## Minimum direct gap, maximum zone-centre phonon frequency without LO shift, refractive index and mean nearest-neighbour distance for crystals of space group P-3m1

Listed below are 6 crystals of space group P-3m1 with their minimum direct gap, maximum zone-centre phonon frequency without LO shift, refractive index and mean nearest-neighbour distance. All values were calculated with PBE, using Quantum ESPRESSO 7.5.

```
crystal   minimum direct gap (eV)  max. phonon at Γ, no LO shift (cm⁻¹)  long-wavelength refractive index  mean nearest-neighbour distance (Å)
CsLiI2                        3.5                                   209                               1.8                                3.323
Y2O3                          4.4                                   485                               2.1                                2.281
Cs3Sb2I9                      1.6                                   158                               2.3                                3.269
Cs3BrCl2                      4.7                                    94                               1.7                                3.648
CaMg2Sb2                      1.4                                   240                               3.3                                2.948
SrMg2N2                       1.7                                   475                               2.5                                2.293
```

On the whole, the maximum zone-centre phonon frequency without LO shift is lower where the mean nearest-neighbour distance is larger. One exception: CsLiI2 has a larger mean nearest-neighbour distance than Cs3Sb2I9, 3.323 Å against 3.269 Å, but a higher maximum zone-centre phonon frequency without LO shift, 209 cm⁻¹ against 158 cm⁻¹. The smallest mean nearest-neighbour distance is that of Y2O3, 2.281 Å. The largest is that of Cs3BrCl2, 3.648 Å.